**Table of product of resistivity and mean free path, density of states near the Fermi level, Drude plasma energy and mean nearest-neighbour distance for crystals with the Heusler structure that contain germanium**

This table covers 9 crystals with the Heusler structure that contain germanium. It gives their product of resistivity and mean free path, density of states near the Fermi level, Drude plasma energy and mean nearest-neighbour distance, calculated with PBE. The program was VASP 6.6.1.

| crystal | resistivity × mean free path (×10⁻¹⁶ Ω m²) | DOS within 0.2 eV of the Fermi level (states/eV per atom) | Drude plasma energy (eV) | mean nearest-neighbour distance (Å) |
|---|---|---|---|---|
| LiPd2Ge | 8.099 | 0.459 | 6.8 | 2.6337 |
| LiMg2Ge | 9.104 | 0.488 | 6.6 | 2.9184 |
| ZnAg2Ge | 10.292 | 0.321 | 6.9 | 2.8399 |
| CdAg2Ge | 11.353 | 0.341 | 6.4 | 2.9299 |
| LiAg2Ge | 12.510 | 0.254 | 6.2 | 2.7852 |
| MnFe2Ge | 12.946 | 1.042 | 2.6 | 2.4640 |
| MnRh2Ge | 12.978 | 0.502 | 4.3 | 2.6313 |
| MnCo2Ge | 13.225 | 0.327 | 4.5 | 2.4818 |
| Ru2SiGe | 14.528 | 0.186 | 6.1 | 2.5881 |

As a rule, the mean nearest-neighbour distance is larger where the Drude plasma energy is higher. The rule is not strict. Compare LiPd2Ge and CdAg2Ge. The Drude plasma energy of LiPd2Ge is higher: 6.8 eV against 6.4 eV. But its mean nearest-neighbour distance is smaller: 2.6337 Å against 2.9299 Å. The mean nearest-neighbour distance ranges from 2.4640 Å for MnFe2Ge to 2.9299 Å for CdAg2Ge.